Let us work through a set of 6 point defects in crystals that contain arsenic. Their change in volume per atom and substitution energy were calculated with VASP at the rev-vdW-DF2 level and are listed below.

```
crystal    crystal structure                      defect  change in volume (%)  substitution energy (eV)
CrAsBr                  P3m1  Se-doped, cell of 27 atoms                -3.513                      0.65
Ge2As2Te5              P-3m1  Sb-doped, cell of 36 atoms                -1.442                      0.63
BAs                 P6_3/mmc   C-doped, cell of 48 atoms                -0.604                      0.34
Bi4As2Se3              P-3m1  Sn-doped, cell of 36 atoms                 0.198                      0.95
As5P                    Aem2  Te-doped, cell of 36 atoms                 0.739                      0.27
As4SeS                  P3m1   I-doped, cell of 36 atoms                 3.112                     -0.61
```

Comparing the columns, crystals with a higher substitution energy mostly have a smaller change in volume per atom. A departure from this is found for Sn-doped Bi4As2Se3 and Sb-doped Ge2As2Te5. Although the substitution energy of Sn-doped Bi4As2Se3 is higher (0.95 eV versus 0.63 eV), its change in volume per atom is larger (0.198 % versus -1.442 %). The substitution energy ranges from -0.61 eV for I-doped As4SeS up to 0.95 eV for Sn-doped Bi4As2Se3. Each defect is neutral, and any atom added or removed is exchanged with its pure element.